The band gaps of crystals of space group P3m1

This table holds calculated band gaps for 11 crystals of space group P3m1. The method was HSE06, run in VASP 6.6.1. The geometries were not relaxed in these runs. They had been relaxed with LDA before. The column of mean atomic mass is not output of the calculations. It is taken from the formula.

```json
[
  {"crystal": "Al2PN", "band gap (eV)": 0.262, "mean atomic mass (u)": 24.7},
  {"crystal": "LiBSe2", "band gap (eV)": 0.825, "mean atomic mass (u)": 43.9},
  {"crystal": "LiBS2", "band gap (eV)": 1.585, "mean atomic mass (u)": 20.5},
  {"crystal": "GaIn2AsP2", "band gap (eV)": 1.413, "mean atomic mass (u)": 72.7},
  {"crystal": "MgCdS2", "band gap (eV)": 3.223, "mean atomic mass (u)": 50.2},
  {"crystal": "MgZn3Cd2O6", "band gap (eV)": 1.647, "mean atomic mass (u)": 45.1},
  {"crystal": "GaCuO2", "band gap (eV)": 0.000, "mean atomic mass (u)": 41.3},
  {"crystal": "Al3Ga3As5P", "band gap (eV)": 1.905, "mean atomic mass (u)": 58.0},
  {"crystal": "YScGaN3", "band gap (eV)": 1.799, "mean atomic mass (u)": 40.9},
  {"crystal": "LiBTe2", "band gap (eV)": 0.000, "mean atomic mass (u)": 68.2},
  {"crystal": "AlGaIn4As6", "band gap (eV)": 0.763, "mean atomic mass (u)": 83.8}
]
```

One element moves down a group in the series LiBS2 1.585 eV, LiBSe2 0.825 eV, LiBTe2 0.000 eV. The band gap goes down every time. The table shows no clear relation between the mean atomic mass and the band gap.